Crystals of two elements: computed Fermi velocity and density of states near the Fermi level

The table lists the Fermi velocity and density of states near the Fermi level of 8 crystals of two elements, which we calculate with LDA (VWN)+SOC in FLEUR. We take the crystal structures as relaxed with r2SCAN and do not relax them again.

```
crystal            mean Fermi velocity (×10⁵ m/s)  DOS within 0.2 eV of the Fermi level (states/eV per atom)
BaSi2 (CdI2 type)                             5.5                                                      0.328
Al2Cu (Immm)                                 10.9                                                      0.340
TiC (rock salt)                               5.4                                                      0.154
NbC (rock salt)                               8.0                                                      0.372
TiAl2 (Immm)                                  3.2                                                      0.977
TaC (rock salt)                               9.2                                                      0.325
ZrC (rock salt)                               5.4                                                      0.152
Al2Pt (I4/mmm)                                9.3                                                      0.243
```

The density of states near the Fermi level does not follow the Fermi velocity in any clear way across these crystals. Averaging over the 3 crystals that contain aluminium, we obtain a density of states near the Fermi level of 0.520 states/eV per atom. The remaining crystals average 0.266 states/eV per atom. The largest value of the density of states near the Fermi level belongs to TiAl2 (0.977 states/eV per atom) and the smallest to ZrC (0.152 states/eV per atom).